**Crystals of space group I-4m2: minimum optical phonon frequency and band gap**

Below are the minimum optical phonon frequency and band gap of 8 crystals of space group I-4m2, all calculated in the unnamed plane-wave code at the r2SCAN level.

```
crystal    min. optical phonon at Γ (cm⁻¹)  band gap (eV)
Zr2SiGeO8                              123          5.237
Al5As2P3                                89          1.783
ZrHf2NbN4                               86          0.000
Al3Ga2As5                               65          1.620
Ga3SbAs2                                63          0.458
GaIn2As2P                               61          0.510
GaIn2Sb3                                41          0.000
ZrZnAgC2                                31          0.000
```

At the extremes of minimum optical phonon frequency stand Zr2SiGeO8 with 123 cm⁻¹ and ZrZnAgC2 with 31 cm⁻¹. Crystals with a higher minimum optical phonon frequency mostly have a larger band gap as well. The trend fails for ZrHf2NbN4 against GaIn2As2P. With the higher minimum optical phonon frequency (86 cm⁻¹ against 61 cm⁻¹), ZrHf2NbN4 has the smaller band gap (0.000 eV against 0.510 eV). The 4 crystals that contain gallium average 58 cm⁻¹ in minimum optical phonon frequency, the others 82 cm⁻¹.

Calculations of this kind leave open whether all these crystals can be made. Some are known only on paper.